## Calculated minimum optical phonon frequency, elastic constant C44 and elastic constant C33 for crystals that contain titanium

The 8 crystals that contain titanium in the table below are compared by their minimum optical phonon frequency, elastic constant C44 and elastic constant C33. Every entry is a calculated value, obtained with PET-OMat-S as implemented in UPET.

```
crystal	structure	min. optical phonon at Γ (cm⁻¹)	C44 (GPa)	C33 (GPa)
TiTaAl2	P4/mmm	128	113.44	167
Ti4ZnSnC2	P-6m2	78	63.75	204
TiCr3O6	R3	154	99.49	244
Ti2TaRu4W	P4/mmm	60	81.80	301
Ti3Ta3Al2C4	P-3m1	53	134.09	323
Ti2Al3NiRu4	P4mm	70	85.34	345
HfTi3AlN3	P-6m2	49	138.14	348
TiO2	P4_2/mnm	-119	116.97	467
```

A higher minimum optical phonon frequency usually goes along with a lower elastic constant C33, although the pattern is not strict. The trend fails for TiCr3O6 against TiTaAl2: TiCr3O6 leads in minimum optical phonon frequency (154 cm⁻¹ against 128 cm⁻¹), but its elastic constant C33 is higher (244 GPa against 167 GPa). Of all the entries, TiCr3O6 shows the highest minimum optical phonon frequency and TiO2 the lowest: 154 cm⁻¹ against -119 cm⁻¹. Where the table lists a negative phonon frequency, the value is in fact imaginary. The structure in this form is therefore not stable. A calculation of this type cannot establish that a crystal can be made, and some of those considered here are so far known only from theory.